Calculated band gaps of crystals of space group I-4

We calculate the band gaps of 13 crystals of space group I-4. We use PBE+D3 and run the calculations in SIESTA 5.4.2. The table below shows the results. The geometries are those relaxed with PBEsol, not with the method used for the values. The mean atomic mass is not a calculated result. It follows from the formula alone.

| crystal | mean atomic mass (u) | band gap (eV) |
|---|---|---|
| AlGaIn2Sb4 | 102 | 0.347 |
| AlGaIn2As4 | 78 | 0.581 |
| ZnIn2Se4 | 87 | 1.113 |
| AlGaIn2N4 | 48 | 1.150 |
| AlInHgTe4 | 122 | 1.175 |
| CsLaAu4O8 | 85 | 1.260 |
| RbLaAu4O8 | 81 | 1.443 |
| ZnHgSnS4 | 73 | 1.513 |
| KLaAu4O8 | 78 | 1.514 |
| NaLaAu4O8 | 77 | 1.526 |
| AlGaIn2P4 | 56 | 1.683 |
| Mg2SiSnN4 | 31 | 2.290 |
| Si5GeN8 | 23 | 3.594 |

The band gap ranges from 0.347 eV for AlGaIn2Sb4 to 3.594 eV for Si5GeN8. As a rule, a higher mean atomic mass comes with a smaller band gap. The rule is a tendency, not a law. AlGaIn2N4 has a mean atomic mass of 48 u and a band gap of 1.150 eV. KLaAu4O8 has a higher mean atomic mass, 78 u. Its band gap, 1.514 eV, is nonetheless larger. This pair goes against the trend. AlInHgTe4 and AlGaIn2As4 also break the trend. AlInHgTe4 has the higher mean atomic mass, 122 u against 78 u. Yet its band gap is larger than that of AlGaIn2As4, 1.175 eV against 0.581 eV. The series NaLaAu4O8 1.526 eV, KLaAu4O8 1.514 eV, RbLaAu4O8 1.443 eV, CsLaAu4O8 1.260 eV changes one element down a group. The band gap shrinks at every step.